# Computed surface energy and mean nearest-neighbour distance of films with (110) faces

Each row is one of 9 films with (110) faces. The columns hold surface energy and mean nearest-neighbour distance. The values come from MACE-MPA-0 calculations run in MACE 0.3.16.

| crystal | crystal structure | film | surface energy (J/m²) | mean nearest-neighbour distance (Å) |
|---|---|---|---|---|
| NaTl(110) | CsCl type | 10.9 Å | 0.253 | 3.358 |
| SrHfZn2(110) | P4/mmm | 7.4 Å | 0.718 | 2.924 |
| ScAg(110) | CsCl type | 4.8 Å | 1.041 | 2.855 |
| YNbO4(110) | C2/c | 14.4 Å | 1.084 | 1.968 |
| TiAlAg2(110) | P4/mmm | 6.3 Å | 1.131 | 2.734 |
| TiVSi2Ge2(110) | F222 | 4.2 Å | 1.304 | 2.505 |
| Si2N2O(110) | Cmc2_1 | 9.4 Å | 1.798 | 1.661 |
| ZrNi(110) | Cmcm | 9.4 Å | 1.872 | 2.616 |
| VNiSi(110) | half-Heusler | 7.8 Å | 1.946 | 2.329 |

- The surface energies mostly run against the mean nearest-neighbour distances. A crystal with a larger mean nearest-neighbour distance usually has a lower surface energy.
- Compare ZrNi(110) with YNbO4(110). The mean nearest-neighbour distance of ZrNi(110), 2.616 Å, is larger than the 1.968 Å of YNbO4(110). The surface energy of ZrNi(110), 1.872 J/m², is higher than the 1.084 J/m² of YNbO4(110). This goes against the tendency.
- The surface energy ranges from 0.253 J/m² for NaTl(110) to 1.946 J/m² for VNiSi(110).
- The 3 crystals that contain silicon have a mean surface energy of 1.683 J/m². The others have a mean of 1.016 J/m².